Calculated net spin moment per atom and formation energy of crystals of space group Pm that contain silicon

In the following table I have gathered the net spin moment per atom and formation energy of 9 crystals of space group Pm that contain silicon, which were obtained from r2SCAN calculations carried out in VASP. The mean atomic mass is included for comparison, and it is obtained from the chemical formula rather than from the calculations.

| crystal | net moment per atom (μB) | mean atomic mass (u) | formation energy (eV/atom) |
|---|---|---|---|
| HfVW2Si4 | 0.14 | 88.68 | -0.244 |
| V2NiPt5Si8 | 0.23 | 85.04 | -0.561 |
| CoPt2RuSi4 | 0.03 | 82.81 | -0.648 |
| Zr3VRuMoSi3 | 0.30 | 67.32 | -0.814 |
| Co6Ni2SiGe3 | 0.42 | 59.75 | -0.161 |
| Co3NiSiGe | 0.41 | 56.03 | -0.237 |
| Co6Ni2Si3Ge | 0.39 | 52.32 | -0.313 |
| Co3NiSi2 | 0.38 | 48.61 | -0.395 |
| Mn2Cu4SiGeS8 | 0.62 | 45.08 | -0.669 |

In most cases, the crystals with a larger net spin moment per atom are the ones whose mean atomic mass is lower, so the two properties tend to change in opposite directions. When Co6Ni2SiGe3 and Co3NiSi2 are compared, the tendency is reversed: Co6Ni2SiGe3 has the larger net spin moment per atom, 0.42 μB against 0.38 μB, yet its mean atomic mass is higher, 59.75 u against 48.61 u. The net spin moment per atom ranges from 0.03 μB for CoPt2RuSi4, which has the smallest net spin moment per atom, up to 0.62 μB for Mn2Cu4SiGeS8, which has the largest net spin moment per atom. Among the 4 crystals that contain germanium, the net spin moment per atom averages 0.46 μB, whereas the other crystals average 0.22 μB.